revPBE calculations in SIESTA 5.4.2 supplied the maximum gap near the Fermi level and maximum atomic spin moment of the 9 point defects in crystals that contain indium in the following table. No relaxation was performed at this stage. The structures had already been relaxed with PBEsol.

| crystal | crystal structure | defect | max. gap near the Fermi level (eV) | max. spin moment of an atom (μB) |
|---|---|---|---|---|
| GaIn3O6 | R3 | F interstitial, cell of 41 atoms | 1.3 | 0.1 |
| ScInN2 | P3m1 | N vacancy (next to 1 In and 3 Sc), −1% biaxial strain in the (0001) plane, cell of 35 atoms | 1.6 | 0.2 |
| ScGaIn2O6 | R3 | Pb-doped, cell of 40 atoms | 1.5 | 0.2 |
| ScInCu2O4 | P-3m1 | In vacancy, cell of 31 atoms | 1.7 | 0.3 |
| In2O3 | Ia-3 | In vacancy (site 2 of 2), cell of 39 atoms | 1.3 | 0.3 |
| Rb3InS3 | C2/m | In vacancy, cell of 27 atoms | 2.4 | 0.4 |
| Al2GaInO6 | R3 | In vacancy, cell of 39 atoms | 3.1 | 0.5 |
| ZnIn4CdO8 | F-43m | N-doped, cell of 28 atoms | 0.7 | 0.5 |
| GaInO3 | R32 | 8.33% N | 0.6 | 0.7 |

Ordering the crystals by maximum gap near the Fermi level does not bring the maximum atomic spin moment into any recognisable order. Dividing the table by whether the crystals contain scandium gives a mean maximum atomic spin moment of 0.2 μB for the 3 that do and 0.4 μB for those that do not.